For this report I calculated the density of states near the Fermi level, maximum atomic spin moment and degree of spin polarisation near the Fermi level of 6 crystals that contain molybdenum with LDA, using SIESTA 5.4.2, and the results are collected in the table. The atomic positions and cell shapes come from a relaxation that I had done before with PBE+D3(BJ). The mean atomic mass in the table is not a result of my calculations. It follows directly from the formula of each crystal.

```
crystal	structure	DOS within 0.2 eV of the Fermi level (states/eV per atom)	max. spin moment of an atom (μB)	mean atomic mass (u)	degree of spin polarisation (%)
VMoSe4	P-6m2	0.35	0.82	77.13	26
VMoTe2S2	P3m1	0.37	0.65	77.70	46
VMoTeS3	P3m1	0.49	0.44	61.78	29
MoAsF	P-6m2	0.79	0.52	63.29	33
MoSbF	P-6m2	0.86	1.68	78.90	40
MoPF	P-6m2	0.87	0.44	48.64	28
```

- I also looked at the series MoPF 0.44 μB, MoAsF 0.52 μB, MoSbF 1.68 μB. Here a single element is replaced by the next one down its group, and each replacement raises the maximum atomic spin moment.
- As far as I can see, the mean atomic mass tends to be higher where the maximum atomic spin moment is larger, with some exceptions.
- An example that breaks the pattern is VMoSe4 compared with VMoTe2S2. Its maximum atomic spin moment (0.82 μB) is larger than that of VMoTe2S2 (0.65 μB), and still its mean atomic mass (77.13 u) is lower than the 77.70 u of VMoTe2S2.